Poisson's ratio, shear modulus, density and transverse speed of sound for a set of crystals that contain lithium

Consider 10 crystals that contain lithium. For each of them, Poisson's ratio, shear modulus, density and transverse speed of sound were calculated with PBE, using VASP 6.6.1, and the results are collected in the table.

```
crystal       structure  Poisson's ratio  shear modulus (GPa)  density (g/cm³)  transverse speed of sound (km/s)
LiCd3        Cu3Au type           0.3516                12.74             6.84                             1.365
BaLiPdH3       P6_3/mmc           0.3128                16.63             4.69                             1.883
Li2AgBi            Cmcm           0.2613                16.82             6.30                             1.635
LiMgSb     half-Heusler           0.3077                17.42             3.91                             2.110
Ba2Li2AsP          Pmm2           0.2308                23.63             4.10                             2.400
Li2LaIn         Heusler           0.2201                26.65             4.91                             2.330
LiMg2Hg         Heusler           0.2385                27.36             5.45                             2.240
Li2AlBS4            I-4           0.2820                28.55             2.13                             3.664
LiF           rock salt           0.2161                48.30             2.58                             4.327
Li4SiO4            Cmcm           0.2461                55.84             2.40                             4.826
```

Of all entries, LiCd3 shows the highest density (6.84 g/cm³), while Li2AlBS4 shows the lowest (2.13 g/cm³). Next, set density against transverse speed of sound. On the whole, the crystals with a higher density are those with a lower transverse speed of sound. Li2LaIn runs against this trend. Its density is higher than that of LiMgSb (4.91 g/cm³ against 3.91 g/cm³), yet its transverse speed of sound is higher (2.330 km/s against 2.110 km/s). We find a further exception in LiMg2Hg and BaLiPdH3. Although LiMg2Hg has the higher density of the two, 5.45 g/cm³ compared with 4.69 g/cm³, its transverse speed of sound (2.240 km/s) is higher than that of BaLiPdH3 (1.883 km/s).

Keep in mind that PBE usually overestimates volumes slightly, so the densities come out slightly too low.